The table lists the elastic constant C44, longitudinal speed of sound and mean nearest-neighbour distance of 14 crystals of three elements, calculated with SevenNet-0 in SevenNet. No calculation is needed for the mean atomic mass, since the formula determines it.

| crystal | C44 (GPa) | mean atomic mass (u) | longitudinal speed of sound (km/s) | mean nearest-neighbour distance (Å) |
|---|---|---|---|---|
| Ta2NbN3 (P-6) | 107 | 82.8 | 5.8 | 2.09 |
| Ce2YO3 (P-3m1) | 81 | 69.5 | 5.7 | 2.45 |
| YGa4N5 (R-3m) | 73 | 43.8 | 6.9 | 2.19 |
| LaCuO3 (cubic perovskite) | 68 | 50.1 | 6.2 | 2.10 |
| Zn3CdO4 (P-43m) | 51 | 46.6 | 5.3 | 2.04 |
| InCoCu (P3m1) | 39 | 79.1 | 4.7 | 2.57 |
| AlCoNi (half-Heusler) | 37 | 48.2 | 5.7 | 2.37 |
| Al3SbAs2 (I-4m2) | 31 | 58.8 | 4.9 | 2.52 |
| BaPbS2 (R-3m) | 29 | 102.2 | 3.7 | 3.10 |
| LiSbF4 (R-3m) | 28 | 34.1 | 3.9 | 2.17 |
| LaNbGe3 (P6_3/mmc) | 16 | 89.9 | 4.3 | 2.70 |
| AlCuO2 (P3m1) | 13 | 30.6 | 5.8 | 1.84 |
| Lu5Sc3Te (P-62m) | 10 | 126.4 | 3.1 | 3.15 |
| NaAlTe2 (P3m1) | 2 | 76.3 | 2.6 | 2.69 |

The longitudinal speed of sound is highest for YGa4N5, at 6.9 km/s, and lowest for NaAlTe2, at 2.6 km/s. Crystals with a higher longitudinal speed of sound mostly have a smaller mean nearest-neighbour distance. YGa4N5 and Zn3CdO4 run counter to this tendency. The longitudinal speed of sound of YGa4N5 (6.9 km/s) exceeds that of Zn3CdO4 (5.3 km/s), whereas the mean nearest-neighbour distance of YGa4N5 (2.19 Å) is larger than that of Zn3CdO4 (2.04 Å). Ce2YO3 is another exception: it has the higher longitudinal speed of sound (5.7 km/s against 3.9 km/s for LiSbF4), yet its mean nearest-neighbour distance is larger (2.45 Å against 2.17 Å). For the 4 entries that contain oxygen, the mean longitudinal speed of sound comes to 5.8 km/s. The other entries average 4.6 km/s. AlCoNi and AlCuO2 have nearly the same longitudinal speed of sound, 5.7 km/s and 5.8 km/s, but clearly different mean nearest-neighbour distances: 2.37 Å and 1.84 Å.